## Computed volume per atom, density of states near the Fermi level and density for crystals that contain zirconium

Here I report calculated volume per atom, density of states near the Fermi level and density for 6 crystals that contain zirconium. All values come from r2SCAN calculations carried out in VASP.

| crystal | structure | volume per atom (Å³) | DOS within 0.2 eV of the Fermi level (states/eV per atom) | density (g/cm³) |
|---|---|---|---|---|
| ZrNiSn | P-62m | 17.84 | 0.364 | 8.3 |
| ZrW3Si5 | Cm | 14.97 | 0.346 | 9.6 |
| ZrNb2N3 | P-3m1 | 11.14 | 0.429 | 7.9 |
| Zr2CoSi2 | C2/m | 15.89 | 0.669 | 6.2 |
| ZrTi4N5 | R-3m | 10.03 | 0.408 | 5.8 |
| ZrTa3C4 | Cmmm | 11.55 | 0.291 | 12.3 |

The density ranges from 5.8 g/cm³ for ZrTi4N5 to 12.3 g/cm³ for ZrTa3C4. Crystals with a higher density tend to have a lower density of states near the Fermi level. An exception: ZrNb2N3 has a higher density than ZrTi4N5 (7.9 g/cm³ against 5.8 g/cm³), yet its density of states near the Fermi level of 0.429 states/eV per atom is higher than the 0.408 states/eV per atom of ZrTi4N5.